The table collects LDA results from Quantum ESPRESSO for the band gap and electronic permittivity of 6 crystals of two elements. We use crystal structures that were previously relaxed with PBEsol. The mean atomic mass is fixed by the formula and needs no calculation.

| crystal | structure | mean atomic mass (u) | band gap (eV) | electronic relative permittivity |
|---|---|---|---|---|
| La2O3 | P6/mmm | 65.2 | 1.317 | 3.7 |
| BaH2 | P6_3/mmc | 46.4 | 1.513 | 5.5 |
| LiCl | rock salt | 21.2 | 6.211 | 3.1 |
| Al2O3 | R-3 | 20.4 | 5.818 | 3.2 |
| SiO2 | P3_221 | 20.0 | 5.599 | 2.5 |
| BN | wurtzite | 12.4 | 5.027 | 4.6 |

The largest band gap belongs to LiCl, with 6.211 eV. At the other end, the band gap of La2O3 is smallest, with 1.317 eV. Crystals with a higher electronic permittivity tend to have a smaller band gap, although the trend is not strict. The tendency does not hold for BaH2 and La2O3. With an electronic permittivity of 5.5, BaH2 exceeds La2O3 (3.7) in this respect, but its band gap of 1.513 eV is larger than that of La2O3, which is 1.317 eV.